The band gap and effective hole mass below were calculated for 11 crystals of three elements with LDA, using SIESTA. All crystal structures had been relaxed with another method, PBEsol, before these runs. The mean atomic mass column is derived from the formula, not computed.

| crystal | structure | band gap (eV) | mean atomic mass (u) | hole mass (mₑ) |
|---|---|---|---|---|
| Li3AsO4 | Pmn2_1 | 4.057 | 19.97 | 2.857 |
| NbBiO4 | Pmn2_1 | 2.115 | 60.98 | 1.512 |
| AlB3N4 | Pm | 2.587 | 14.43 | 0.969 |
| MgZn2O3 | P3m1 | 1.352 | 33.84 | 0.784 |
| HfGeO3 | P4mm | 1.411 | 59.82 | 0.738 |
| GaAlN2 | Cm | 3.089 | 31.18 | 0.598 |
| GeSeS | Pc | 1.689 | 61.22 | 0.497 |
| InAlN2 | P3m1 | 1.093 | 42.45 | 0.432 |
| Al2AsP | R3m | 1.286 | 39.96 | 0.270 |
| GaIn2P3 | P3m1 | 0.531 | 65.38 | 0.137 |
| GaIn3P4 | R3m | 0.486 | 67.26 | 0.134 |

Where the effective hole mass is larger, the band gap is usually larger too. Not all crystals follow this. NbBiO4 has a larger effective hole mass than GaAlN2 (1.512 mₑ against 0.598 mₑ) but a smaller band gap (2.115 eV against 3.089 eV).